Tabulated are calculated band gaps (PBEsol+U, the unnamed code) for 7 crystals that contain magnesium. The column of mean atomic mass follows directly from each formula.

| crystal | structure | band gap (eV) | mean atomic mass (u) |
|---|---|---|---|
| GdMgHgPt | F-43m | 0.0 | 144 |
| MgCuO2 | P-6m2 | 0.0 | 30 |
| MgTiGeSnO6 | R3 | 1.2 | 36 |
| MgZnSe2 | P3m1 | 1.6 | 62 |
| MgTi2GeO6 | R3 | 1.8 | 29 |
| MgGeSn2O6 | R3 | 1.9 | 43 |
| MgAlInO4 | R3m | 2.6 | 33 |

Sorting by band gap reveals no consistent pattern in the mean atomic mass.